Computed values: formation energy and lattice parameter c of crystals of space group Pc

In this example, UPET and PET-MAD-S 1.6+D3(BJ) were used to calculate the formation energy and lattice parameter c for 6 crystals of space group Pc, and the results are collected in the table below.

```
crystal       formation energy (eV/atom)   c (Å)
Ga2CuAgTe3Se                      −0.333  8.4179
Sn2Se3S                           −0.473  6.5530
TaNbP2                            −1.104  6.1234
Mg2GeSnN4                         −0.684  5.6784
Mg2SiGeN4                         −1.134  5.3632
Zn2SiGeN4                         −0.729  5.3142
```

One trend stands out: when the lattice parameter c is larger, the formation energy is in most cases higher too. Looking closely, TaNbP2 and Mg2GeSnN4 do not fit the pattern. The lattice parameter c is 6.1234 Å for TaNbP2 and 5.6784 Å for Mg2GeSnN4, while the formation energy is −1.104 eV/atom for TaNbP2 and −0.684 eV/atom for Mg2GeSnN4, so the formation energy of TaNbP2 is lower. A quick scan shows that the formation energy ranges from −1.134 eV/atom for Mg2SiGeN4 up to −0.333 eV/atom for Ga2CuAgTe3Se. Look at Mg2SiGeN4 next to Zn2SiGeN4. Both have about the same lattice parameter c (5.3632 Å against 5.3142 Å), but the formation energy is −1.134 eV/atom for Mg2SiGeN4 and −0.729 eV/atom for Zn2SiGeN4.

Calculations of this kind do not tell us whether all of these crystals can be made, and some of them exist only on paper.